Listed here are maximum gap near the Fermi level and maximum atomic spin moment for 14 point defects in crystals that contain oxygen. They were obtained from calculations with SIESTA at the revPBE level. The crystal structures had been relaxed with PBE before these calculations.

| crystal | crystal structure | defect | max. gap near the Fermi level (eV) | max. spin moment of an atom (μB) |
|---|---|---|---|---|
| HfGeO4 | I4_1/a | Bi-doped, cell of 24 atoms | 2.330 | 0.17 |
| La2Zr2O7 | Fd-3m | Cl-doped, cell of 44 atoms | 3.459 | 0.20 |
| GeSnP4O14 | P1 | 25% Si | 3.709 | 0.29 |
| LaYNb2O8 | C2 | Nb interstitial, cell of 25 atoms | 2.254 | 0.38 |
| AlBi3O6 | R3 | Sn-doped, cell of 30 atoms | 1.076 | 0.43 |
| AlInO3 | R32 | In vacancy, cell of 39 atoms | 2.076 | 0.49 |
| HfSn3O8 | Pmmm | P-doped, cell of 24 atoms | 0.357 | 0.54 |
| MgZn5O6 | R3 | Cu-doped, cell of 24 atoms | 0.685 | 0.57 |
| KO | P-62m | N-doped, cell of 36 atoms | 0.866 | 0.61 |
| Li2NiW2O8 | P-1 | W vacancy, cell of 25 atoms | 0.331 | 0.93 |
| Li2TaNbO6 | R3 | Nb vacancy, cell of 39 atoms | 2.029 | 0.94 |
| HfTiNi2O6 | R3 | Sb-doped, cell of 40 atoms | 0.963 | 1.55 |
| NaLiCr2O4 | P-1 | Pb-doped, cell of 32 atoms | 0.469 | 2.70 |
| Ti2MnNiO6 | R3 | Ti-on-Mn antisite, cell of 40 atoms | 0.606 | 4.34 |

The maximum gap near the Fermi level and the maximum atomic spin moment broadly move in opposite directions: a larger maximum gap near the Fermi level usually comes with a smaller maximum atomic spin moment. The tendency does not hold for Sb-doped HfTiNi2O6 compared with P-doped HfSn3O8. With a larger maximum gap near the Fermi level (0.963 eV, against 0.357 eV for P-doped HfSn3O8), Sb-doped HfTiNi2O6 has a larger maximum atomic spin moment, 1.55 μB against 0.54 μB. For the 3 crystals in the table that contain nickel, the maximum atomic spin moment averages 2.27 μB. The remaining crystals average 0.67 μB. At the upper end of the maximum atomic spin moment range is the Ti-on-Mn antisite in Ti2MnNiO6 with 4.34 μB. At the lower end is Bi-doped HfGeO4 with 0.17 μB.